## Results for crystals that contain sodium: net spin moments per atom

For 13 crystals that contain sodium, the net spin moments per atom were calculated with HSE06 using VASP, and the results are collected in the table below. All structures were first relaxed with r2SCAN and then used unchanged in the calculations. The calculations do not produce the mean atomic mass, which is determined by the formula of each crystal.

\begin{tabular}{lrrr}
\hline
crystal & structure & net moment per atom (μB) & mean atomic mass (u) \\
\hline
NaMnBi & P4/nmm & 0.000 & 95.64 \\
Na4CuPdF8 & P-1 & 0.071 & 29.57 \\
K3NaCuCl6 & R-3m & 0.091 & 37.87 \\
NaMoF6 & Fm-3m & 0.125 & 29.12 \\
NaV2O5 & Pmmn & 0.125 & 25.61 \\
Na2CuF4 & P2\_1/c & 0.143 & 26.50 \\
NaTi2O4 & Pnma & 0.143 & 26.10 \\
NaNiO2 & C2/m & 0.250 & 28.42 \\
K3NaCrCl6 & R-3m & 0.364 & 36.82 \\
Rb2NaCoF6 & Fm-3m & 0.400 & 36.68 \\
NaHf2FeO6 & Amm2 & 0.500 & 53.18 \\
Na4FeO3 & Cc & 0.500 & 24.48 \\
NaCrSe2 & R-3m & 0.750 & 58.23 \\
\hline
\end{tabular}

Of the crystals listed, NaCrSe2 has the largest net spin moment per atom (0.750 μB) and NaMnBi the smallest (0.000 μB). Within this set, knowing the mean atomic mass of a crystal says little about its net spin moment per atom. The mean net spin moment per atom is 0.102 μB among the 3 crystals that contain copper and 0.316 μB among the rest.